## Lattice parameter a and bulk modulus for a set of crystals with the rutile structure

Calculations with LDA in VASP 6.6.1 give the lattice parameter a and bulk modulus for each of the 9 crystals with the rutile structure in the table.

| crystal | a (Å) | bulk modulus (GPa) |
|---|---|---|
| WO2 | 4.94 | 331.38 |
| SiO2 | 4.16 | 313.80 |
| VO2 | 4.53 | 278.29 |
| NbO2 | 4.89 | 269.18 |
| TiO2 | 4.55 | 245.38 |
| HfO2 | 4.78 | 243.34 |
| CuH2 | 4.19 | 84.55 |
| MgH2 | 4.43 | 55.17 |
| HgH2 | 5.00 | 23.54 |

Comparing the lattice parameter a with the bulk modulus, no clear pattern appears in these data. SiO2 and CuH2 almost share a lattice parameter a (4.16 Å, 4.19 Å), while their bulk modulus values, 313.80 GPa and 84.55 GPa, lie clearly apart.